# Computed values of c-axis lattice thermal conductivity at 300 K, volume per atom and band gap for crystals of three elements

Listed below are 11 crystals of three elements with their c-axis lattice thermal conductivity at 300 K, volume per atom and band gap. The values were calculated in the unnamed code at the PBEsol level.

| crystal | structure | c-axis lattice thermal conductivity at 300 K (W/(m K)) | volume per atom (Å³) | band gap (eV) |
|---|---|---|---|---|
| AlGa3P4 | R3m | 38.48 | 20.2 | 1.446 |
| Ga3In2N5 | R3m | 29.57 | 13.0 | 0.183 |
| Ga3In2P5 | I-4m2 | 28.35 | 22.1 | 1.036 |
| GeSnO4 | I4_1md | 21.49 | 10.8 | 1.057 |
| LaYO3 | P-6m2 | 15.50 | 20.2 | 1.759 |
| Ga4Sb3As | P3m1 | 13.90 | 27.0 | 0.000 |
| GaIn2As3 | I-4m2 | 12.90 | 26.3 | 0.000 |
| Ga3In2As5 | I-4m2 | 11.29 | 24.8 | 0.000 |
| Ga3B2Sb5 | R3m | 11.01 | 24.0 | 0.000 |
| Al2In3Sb5 | I-4m2 | 6.08 | 32.3 | 0.271 |
| ZnCd3Se4 | P3m1 | 4.48 | 26.7 | 0.564 |

Crystals with a higher c-axis lattice thermal conductivity at 300 K mostly had a smaller volume per atom. Ga4Sb3As and Ga3B2Sb5 went against this. With a c-axis lattice thermal conductivity at 300 K of 13.90 W/(m K), Ga4Sb3As exceeded Ga3B2Sb5, at 11.01 W/(m K), yet the volume per atom of Ga4Sb3As was 27.0 Å³ and thus larger than the 24.0 Å³ of Ga3B2Sb5. A further exception was found for AlGa3P4 and GeSnO4: AlGa3P4 had the higher c-axis lattice thermal conductivity at 300 K (38.48 W/(m K) against 21.49 W/(m K)), yet its volume per atom was larger than that of GeSnO4 (20.2 Å³ against 10.8 Å³). The c-axis lattice thermal conductivity at 300 K ranged from 4.48 W/(m K) for ZnCd3Se4 to 38.48 W/(m K) for AlGa3P4. A mean c-axis lattice thermal conductivity at 300 K of 10.33 W/(m K) was found for the 3 crystals that contain antimony, compared with 20.26 W/(m K) for the remaining ones.